### Computed band gaps for crystals that contain selenium

We consider 7 crystals that contain selenium. Their band gaps were calculated at the LDA level with Quantum ESPRESSO and are listed in the table. The geometries were taken from a preceding relaxation with PBE+D3(BJ). Only the mean atomic mass is not a computed quantity here, as it is determined by the formula.

| crystal | structure | mean atomic mass (u) | band gap (eV) |
|---|---|---|---|
| SeS2 | C2 | 47.70 | 1.22 |
| WMoSe4 | P-6m2 | 99.28 | 0.73 |
| Al4Te2SeS | P3 | 59.27 | 0.74 |
| TaVSe5 | Pm | 89.54 | 0.25 |
| WSnSe3S | P3m1 | 95.25 | 0.00 |
| Zr2Te3Se | P3m1 | 107.37 | 0.00 |
| HfSn4Se2S8 | P3m1 | 71.18 | 0.49 |

The mean atomic mass and the band gap broadly move in opposite directions: a higher mean atomic mass usually goes with a smaller band gap. An example that departs from the trend is WMoSe4. Its mean atomic mass of 99.28 u lies above the 89.54 u of TaVSe5, yet its band gap is larger: 0.73 eV against 0.25 eV.